The table lists the ionisation energy, minimum direct gap and electron affinity of 16 films with (001) faces, calculated with rSCAN in VASP 6.6.1. Structures: relaxed with PBEsol before these calculations.

| crystal | crystal structure | film | ionisation energy (eV) | minimum direct gap (eV) | electron affinity (eV) |
|---|---|---|---|---|---|
| Sb3N5(001) | Cmcm | 15.6 Å | 6.025 | 0.49 | 5.604 |
| RbAg2Br3(001) | – | 10 Å, Ag at the surface | 7.122 | 2.03 | 5.254 |
| TaNO(001) | P2_1/c | 7.7 Å | 7.240 | 2.19 | 5.057 |
| Li2PtF6(001) | P4_2/mnm | 4.6 Å | 7.316 | 2.88 | 4.435 |
| AgCl(001) | rock salt | 10.9 Å | 5.692 | 2.72 | 4.091 |
| TiO2(001) | Pnma | 9.0 Å | 6.977 | 3.13 | 3.995 |
| SiGe(001) | Pmma | 22.2 Å, H-capped | 4.707 | 0.89 | 3.817 |
| SnTe(001) | rock salt | 12.5 Å | 4.043 | 0.50 | 3.542 |
| Ca2MgO3(001) | – | 14 Å, Mg at the surface | 5.835 | 3.67 | 2.350 |
| SnF2(001) | P4_12_12 | 12.4 Å | 5.977 | 4.36 | 2.218 |
| Sc2SnO5(001) | – | 10 Å, O at the surface | 5.713 | 4.10 | 1.827 |
| RbK2Br3(001) | – | 10 Å, K at the surface | 6.368 | 4.93 | 1.482 |
| CaO(001) | – | 14 Å, Ca at the surface | 4.334 | 3.42 | 0.910 |
| Cs2RbBr3(001) | – | 10 Å, Cs at the surface | 5.731 | 4.90 | 0.852 |
| SrCa2O3(001) | – | 14 Å, Sr at the surface | 3.122 | 2.28 | 0.838 |
| LiF(001) | rock salt | 10.0 Å | 8.177 | 7.82 | 0.450 |

The electron affinity tends to be smaller where the minimum direct gap is larger. Counterexample: Ca2MgO3(001) and SrCa2O3(001). Minimum direct gap: 3.67 eV and 2.28 eV. Electron affinity: 2.350 eV and 0.838 eV. So Ca2MgO3(001) has the larger minimum direct gap and yet the larger electron affinity. Of the crystals, 3 contain calcium. Their mean electron affinity is 1.366 eV, against 3.279 eV for the others.